**Crystals that contain tin: minimum direct gaps**

We calculated the minimum direct gaps of 13 crystals that contain tin with G0W0@PBE, using VASP. The results are collected in the table. Structure relaxation had been done in advance, with PBE+D3(BJ). Unlike the other columns, the mean atomic mass followed directly from the formula.

```
crystal,minimum direct gap (eV),mean atomic mass (u)
ZnSnO2 (P4mm),2.5,54.02
Sn2CO2 (I-4m2),0.7,56.29
SnSeS (Cc),2.0,76.58
SnS2 (Fd-3m),2.0,60.94
MgSnO3 (P4mm),2.6,38.20
PtSnSe2S2 (Pm),1.1,89.31
SnO2 (P6_3mc),2.9,50.24
SnSeS (P2_1/m),1.4,76.58
HfSn2S6 (P-3m1),2.3,67.59
PtSnSe2S2 (P3m1),1.5,89.31
SnPbI6 (R3),1.5,135.91
PtSnS4 (P2/m),1.7,73.67
MgSnO2 (P4mm),2.8,43.75
```

- The largest minimum direct gap in the table was found for SnO2, at 2.9 eV. The smallest minimum direct gap was that of Sn2CO2, at 0.7 eV.
- The mean atomic mass and the minimum direct gap mostly moved in opposite directions: where the mean atomic mass was higher, the minimum direct gap was usually smaller.
- SnSeS (Cc) and Sn2CO2 went against the tendency. The mean atomic mass was higher for SnSeS (Cc) (76.58 u) than for Sn2CO2 (56.29 u), while the minimum direct gap of SnSeS (Cc) (2.0 eV) was larger than that of Sn2CO2 (0.7 eV).